The following table gives calculated values for 15 films that contain iron: the density of states near the Fermi level, work function and net spin moment per atom, obtained with PBE in SIESTA. All crystal structures had first been relaxed with PBEsol, and the calculations start from these.

| crystal | crystal structure | film | DOS within 0.2 eV of the Fermi level (states/eV per atom) | work function (eV) | net moment per atom (μB) |
|---|---|---|---|---|---|
| AlFe(110) | CsCl type | 8.0 Å | 0.90 | 4.38 | 0.7 |
| ZnFeNi2(110) | Pmmm | 8.1 Å | 0.70 | 4.48 | 0.9 |
| FeCoB(110) | Fmmm | 7.1 Å | 0.73 | 4.22 | 1.1 |
| CrFeTe2(10-10) | P-3m1 | 10.4 Å | 0.92 | 4.38 | 1.1 |
| FeNi3(100) | Pmmn | 4.0 Å | 1.23 | 4.65 | 1.2 |
| FeCo2Ge(110) | Heusler | 6.0 Å | 0.72 | 4.54 | 1.3 |
| Fe2NiRu(110) | P4/mmm | 6.3 Å | 1.56 | 4.70 | 1.5 |
| Fe3Si(110) | Fm-3m | 7.9 Å | 0.85 | 4.57 | 1.5 |
| Fe2CoNi2(110) | I4/mmm | 7.0 Å | 1.13 | 4.34 | 1.7 |
| FeNi(110) | P4/mmm | 3.4 Å | 1.31 | 4.29 | 1.8 |
| Fe2CoO3(001) | I4/mmm | 6.3 Å | 0.84 | 3.39 | 1.8 |
| GaFe3(111) | Cu3Au type | 6.2 Å | 1.07 | 4.61 | 1.8 |
| Fe5Ni2(100) | C2/m | 4.1 Å | 1.10 | 4.27 | 2.2 |
| FeCo(110) | CsCl type | 8.0 Å | 0.62 | 4.66 | 2.2 |
| Fe3Pd(110) | Fm-3m | 6.2 Å | 0.98 | 4.47 | 2.2 |

No clear connection between the work function and the density of states near the Fermi level can be read from this table. The work function of Fe2NiRu(110) (4.70 eV) is close to that of FeCo(110) (4.66 eV). Their density of states near the Fermi level, however, differs clearly, at 1.56 states/eV per atom against 0.62 states/eV per atom. Of the crystals in the table, Fe2NiRu(110) has the largest work function (4.70 eV) and Fe2CoO3(001) has the smallest work function (3.39 eV).